For 10 crystals of two elements, minimum direct gaps were calculated with evGW0@r2SCAN using VASP. The results are given below. All structures were first relaxed with HSE06+D3 and then used as input. The column for mean atomic mass is computed from the formula alone.

```
crystal         minimum direct gap (eV)  mean atomic mass (u)
CO2 (Pbcn)                       11.142                 14.67
SO2 (Aea2)                        8.177                 21.35
CS2 (rutile)                      6.418                 25.38
GeCl3 (R-3)                       7.128                 44.75
AuCl3 (P2_1/c)                    4.151                 75.83
InSe (P-6m2)                      1.464                 96.90
HgO (Pnma)                        3.246                108.29
GeI3 (R-3)                        4.340                113.33
Sb2Te3 (R-3m)                     0.357                125.26
HgI (I4/mmm)                      3.327                163.75
```

Crystals with a higher mean atomic mass tend to have a smaller minimum direct gap. The tendency does not hold for GeI3 compared with InSe. With mean atomic mass values of 113.33 u and 96.90 u, their minimum direct gaps are 4.340 eV and 1.464 eV, so the minimum direct gap of GeI3 is larger. CO2 has the largest minimum direct gap, at 11.142 eV. Sb2Te3 has the smallest, at 0.357 eV.